### Results for crystals that contain nickel: Young's modulus and linear thermal expansion coefficient at 300 K

The table below lists 18 crystals that contain nickel with their Young's modulus and linear thermal expansion coefficient at 300 K. All values were calculated with PET-OMAD-S in UPET 0.3.1.

```json
[
  {"crystal": "NiW3", "structure": "Cu3Au type", "Young's modulus (GPa)": 190.6, "linear thermal expansion at 300 K (×10⁻⁶/K)": 6.96},
  {"crystal": "Ti2NiPtGe2", "structure": "P-4m2", "Young's modulus (GPa)": 191.1, "linear thermal expansion at 300 K (×10⁻⁶/K)": 7.32},
  {"crystal": "Hf4Ni4Ge3Sn", "structure": "P-43m", "Young's modulus (GPa)": 188.6, "linear thermal expansion at 300 K (×10⁻⁶/K)": 8.03},
  {"crystal": "Al3NiRu2", "structure": "P-3m1", "Young's modulus (GPa)": 278.1, "linear thermal expansion at 300 K (×10⁻⁶/K)": 8.76},
  {"crystal": "HfTi3Ni4Sn4", "structure": "P-43m", "Young's modulus (GPa)": 177.9, "linear thermal expansion at 300 K (×10⁻⁶/K)": 9.20},
  {"crystal": "ZrNiSn", "structure": "half-Heusler", "Young's modulus (GPa)": 176.0, "linear thermal expansion at 300 K (×10⁻⁶/K)": 9.20},
  {"crystal": "Al3NiRhRu", "structure": "P4mm", "Young's modulus (GPa)": 255.2, "linear thermal expansion at 300 K (×10⁻⁶/K)": 9.59},
  {"crystal": "Ni3PtSi8", "structure": "Pm-3m", "Young's modulus (GPa)": 100.5, "linear thermal expansion at 300 K (×10⁻⁶/K)": 10.24},
  {"crystal": "NiSi2", "structure": "fluorite", "Young's modulus (GPa)": 133.4, "linear thermal expansion at 300 K (×10⁻⁶/K)": 11.35},
  {"crystal": "AlNi", "structure": "C2/m", "Young's modulus (GPa)": 183.2, "linear thermal expansion at 300 K (×10⁻⁶/K)": 11.93},
  {"crystal": "NiBiSe", "structure": "P2_13", "Young's modulus (GPa)": 111.6, "linear thermal expansion at 300 K (×10⁻⁶/K)": 12.10},
  {"crystal": "TaInNi2", "structure": "Heusler", "Young's modulus (GPa)": 148.1, "linear thermal expansion at 300 K (×10⁻⁶/K)": 12.81},
  {"crystal": "AlNi", "structure": "R-3m", "Young's modulus (GPa)": 159.0, "linear thermal expansion at 300 K (×10⁻⁶/K)": 13.57},
  {"crystal": "Sc2NiPd", "structure": "Heusler", "Young's modulus (GPa)": 107.0, "linear thermal expansion at 300 K (×10⁻⁶/K)": 13.63},
  {"crystal": "ZnNiCu2", "structure": "P4/mmm", "Young's modulus (GPa)": 171.8, "linear thermal expansion at 300 K (×10⁻⁶/K)": 14.43},
  {"crystal": "YNi2", "structure": "cubic Laves", "Young's modulus (GPa)": 137.8, "linear thermal expansion at 300 K (×10⁻⁶/K)": 14.53},
  {"crystal": "NiCu2Hg", "structure": "P4/mmm", "Young's modulus (GPa)": 136.5, "linear thermal expansion at 300 K (×10⁻⁶/K)": 15.73},
  {"crystal": "Mg2NiAgSb2", "structure": "P-4m2", "Young's modulus (GPa)": 90.4, "linear thermal expansion at 300 K (×10⁻⁶/K)": 16.02}
]
```

Crystals with a higher Young's modulus mostly have a smaller linear thermal expansion coefficient at 300 K. ZnNiCu2 and Ni3PtSi8 go against this tendency. With a Young's modulus of 171.8 GPa, ZnNiCu2 is above Ni3PtSi8 (100.5 GPa), while the linear thermal expansion coefficient at 300 K of ZnNiCu2, 14.43 ×10⁻⁶/K, is larger than that of Ni3PtSi8, 10.24 ×10⁻⁶/K. Of all crystals here, Mg2NiAgSb2 comes out with the lowest Young's modulus, 90.4 GPa. At the other end is Al3NiRu2, with 278.1 GPa.